## Single layers and their calculated net spin moment per atom and band gap

The following table covers 10 single layers. Their net spin moment per atom and band gap are not measured values but results of HSE06 calculations that I carried out with VASP. The structures used here had previously been relaxed with r2SCAN.

<table>
<tr><th>crystal</th><th>net moment per atom (μB)</th><th>band gap (eV)</th></tr>
<tr><td>CuF2</td><td>0.3</td><td>4.9</td></tr>
<tr><td>MnBr2</td><td>1.7</td><td>4.2</td></tr>
<tr><td>TiF3</td><td>0.2</td><td>2.9</td></tr>
<tr><td>CoI2</td><td>1.0</td><td>2.7</td></tr>
<tr><td>TiCl3</td><td>0.2</td><td>2.6</td></tr>
<tr><td>Cr2I2Br3Cl</td><td>0.8</td><td>2.6</td></tr>
<tr><td>TiBr3</td><td>0.2</td><td>2.5</td></tr>
<tr><td>CrPS4</td><td>0.5</td><td>2.4</td></tr>
<tr><td>CrAsS4</td><td>0.5</td><td>1.7</td></tr>
<tr><td>Mn2AsPS6</td><td>0.8</td><td>0.0</td></tr>
</table>

The 3 crystals that contain titanium have a mean net spin moment per atom of 0.2 μB, and the others one of 0.8 μB. I find no clear connection between the net spin moment per atom and the band gap of these crystals.